### Table of density of states near the Fermi level, distance to the site's neighbours and change in volume per atom for point defects in crystals that contain vanadium

The table below gives calculated density of states near the Fermi level, distance to the site's neighbours and change in volume per atom for 7 point defects in crystals that contain vanadium, obtained with PBE+D3(BJ) as implemented in VASP.

\begin{tabular}{lrrrrr}
\hline
crystal & crystal structure & defect & DOS within 0.4 eV of the Fermi level (states/eV per atom) & mean distance to neighbours (Å) & change in volume (\%) \\
\hline
VMo3S8 & Pmm2 & Re-doped, cell of 24 atoms & 0.28 & 2.39 & -1.93 \\
VMoS4 & P-6m2 & W-doped, cell of 24 atoms & 0.29 & 2.40 & 0.08 \\
VWS4 & P-6m2 & 6.25\% Br & 0.32 & 2.54 & 1.53 \\
VSeS & P3m1 & 25\% Br & 0.44 & 2.52 & 0.59 \\
VInP2I2 & P-6m2 & Te-doped, cell of 24 atoms & 0.56 & 2.91 & -0.22 \\
VInP2Br2 & P-6m2 & 25\% Si & 0.60 & 2.46 & -0.11 \\
TaVSe4 & P-6m2 & 6.25\% Sb, −0.8\% biaxial strain in the (0001) plane & 0.62 & 2.71 & -0.58 \\
\hline
\end{tabular}

The highest density of states near the Fermi level in the table belongs to TaVSe4 with 6.25% Sb (0.62 states/eV per atom), and the lowest to Re-doped VMo3S8 (0.28 states/eV per atom). In most cases, the entries with a higher density of states near the Fermi level are also those with a larger distance to the site's neighbours. VInP2Br2 with 25% Si and VWS4 with 6.25% Br go against this tendency. The density of states near the Fermi level of VInP2Br2 with 25% Si is higher (0.60 states/eV per atom compared with 0.32 states/eV per atom), but its distance to the site's neighbours, at 2.46 Å, is smaller than the 2.54 Å of VWS4 with 6.25% Br. Of the crystals in the table, 4 contain sulfur. Their mean density of states near the Fermi level is 0.33 states/eV per atom, whereas the others average 0.59 states/eV per atom.